# Crystals of space group Pnma that contain oxygen: band gap and maximum atomic spin moment

None of the values in this table are measured. The band gap and maximum atomic spin moment of these 8 crystals of space group Pnma that contain oxygen come from PBE calculations carried out in Quantum ESPRESSO 7.5.

| crystal | band gap (eV) | max. spin moment of an atom (μB) |
|---|---|---|
| LiVAsO5 | 0.35 | 0.7 |
| CdCoO3 | 0.00 | 1.0 |
| MnO2 | 0.80 | 2.3 |
| YCrO3 | 1.10 | 2.4 |
| LaFeO3 | 0.00 | 2.9 |
| BiFeO3 | 0.00 | 3.1 |
| FeHO2 | 0.00 | 3.5 |
| LiMnPO4 | 2.21 | 4.2 |

Sorting the table by maximum atomic spin moment does not put the band gap in any recognisable order.